Using VASP with HSE06, we calculated the maximum atomic spin moment and maximum gap near the Fermi level of 11 point defects in crystals that contain tellurium. The table summarizes the values. Structural relaxation was done in advance with PBE+D3(BJ), and these calculations start from the relaxed structures.

```
crystal,crystal structure,defect,max. spin moment of an atom (μB),max. gap near the Fermi level (eV)
BiSbTe2Se,R3m,"Sb vacancy (next to 3 Se and 3 Te), cell of 29 atoms",0.1,0.5
GaInTeSe,R3m,"N-doped, +1% biaxial strain in the (0001) plane, cell of 28 atoms",0.1,0.6
ScSb3Te4Se2,R3m,"Te-on-Sb antisite (site 2 of 3), cell of 30 atoms",0.2,0.4
Al4TeSeS2,P3m1,"Al vacancy (site 1 of 4), cell of 31 atoms",0.1,0.8
Bi2Te2Se,R-3m,"Se-on-Bi antisite, cell of 35 atoms",0.1,0.3
WMoTeS3,P3m1,"S-on-Mo antisite, cell of 24 atoms",0.0,0.3
Al2TeSe,R3m,"Li interstitial, cell of 29 atoms",0.0,1.4
Mo2TeSe2S,P3m1,"Br-doped, cell of 24 atoms",0.3,0.5
Bi2Sb2Te3Se3,R3m,"Sb vacancy (site 2 of 2), cell of 29 atoms",0.2,0.4
WTeS,P-6m2,"I-doped, cell of 24 atoms",0.2,0.7
Sb2Te3,R-3m,"Sb vacancy, cell of 34 atoms",0.1,0.3
```

There is no clear connection between the maximum gap near the Fermi level and the maximum atomic spin moment of these crystals.